For 6 films with (110) faces, the electron affinity, ionisation energy and band gap were calculated with HISS+SOC in the unnamed plane-wave code, and the results are collected below. The calculations use crystal structures that had already been relaxed with another method, HSE06.

| crystal | crystal structure | film | electron affinity (eV) | ionisation energy (eV) | band gap (eV) |
|---|---|---|---|---|---|
| Bi2SeO6(110) | Ccce | 5.3 Å | 3.10 | 7.69 | 4.59 |
| Mg2SbN3(110) | Cmc2_1 | 5.1 Å | 3.75 | 6.23 | 2.48 |
| CdSiP2(110) | I-42d | 14.0 Å | 4.11 | 6.19 | 2.08 |
| Ba4P2O(110) | Cmce | 6.5 Å | 1.44 | 2.83 | 1.39 |
| GaAlSb2(110) | I-42d | 13.0 Å | 3.90 | 5.14 | 1.23 |
| GaAlAs2(110) | I-42d | 6.0 Å | 4.76 | 5.88 | 1.12 |

The band gap ranges from 1.12 eV for GaAlAs2(110) up to 4.59 eV for Bi2SeO6(110). Crystals with a higher ionisation energy tend to have a larger band gap as well. GaAlAs2(110) and Ba4P2O(110) provide a counterexample. The ionisation energy of GaAlAs2(110) is higher (5.88 eV against 2.83 eV), but the band gap of GaAlAs2(110) is smaller (1.12 eV against 1.39 eV).